## Crystals of space group P-1: calculated bulk modulus and transverse speed of sound

In this example we computed the bulk modulus and transverse speed of sound of 7 crystals of space group P-1. Every calculation used SevenNet-l3i5 and was run in SevenNet 0.13.0.

```
crystal	bulk modulus (GPa)	transverse speed of sound (km/s)
AgGeF6	22	1.677
La2FeSiO6	152	2.365
Gd4Lu3ScO12	150	2.859
YScIn2N4	164	3.578
YSc2In2N5	170	3.771
ZrHfGe2O8	201	3.870
HfSi2SnO8	208	4.260
```

Next we compared the bulk modulus with the transverse speed of sound. Crystals with a higher bulk modulus mostly had a higher transverse speed of sound as well, though not in every case. The trend did not hold for every pair. La2FeSiO6 had the higher bulk modulus (152 GPa against 150 GPa), yet its transverse speed of sound (2.365 km/s) was lower than that of Gd4Lu3ScO12 (2.859 km/s). The transverse speed of sound was highest for HfSi2SnO8 at 4.260 km/s and lowest for AgGeF6 at 1.677 km/s.